Crystals of space group Pmmm and their density, density of states near the Fermi level, minimum optical phonon frequency and mean nearest-neighbour distance

The following table gives the density, density of states near the Fermi level, minimum optical phonon frequency and mean nearest-neighbour distance for 6 crystals of space group Pmmm. Every entry is the result of a PBEsol calculation performed with SIESTA.

| crystal | density (g/cm³) | DOS within 0.2 eV of the Fermi level (states/eV per atom) | min. optical phonon at Γ (cm⁻¹) | mean nearest-neighbour distance (Å) |
|---|---|---|---|---|
| TiVC2 | 5.3 | 0.5 | -235.5 | 2.085 |
| TiCoCu2 | 8.2 | 0.6 | 98.8 | 2.360 |
| TiVGe2 | 6.8 | 0.7 | 67.7 | 2.570 |
| CuRh3 | 11.8 | 1.3 | 138.1 | 2.624 |
| CuPd3 | 11.5 | 1.4 | 91.2 | 2.652 |
| TiNbAl2 | 5.0 | 0.7 | 96.8 | 2.793 |

A higher density of states near the Fermi level goes, in most cases, with a larger mean nearest-neighbour distance. Consider CuRh3 and TiNbAl2. The density of states near the Fermi level is 1.3 states/eV per atom for CuRh3 and 0.7 states/eV per atom for TiNbAl2, so CuRh3 has the higher density of states near the Fermi level. Its mean nearest-neighbour distance, however, is smaller: 2.624 Å, as against 2.793 Å. Readers of the table should take each negative phonon frequency as an imaginary frequency. A structure with one of these is not stable in the form shown.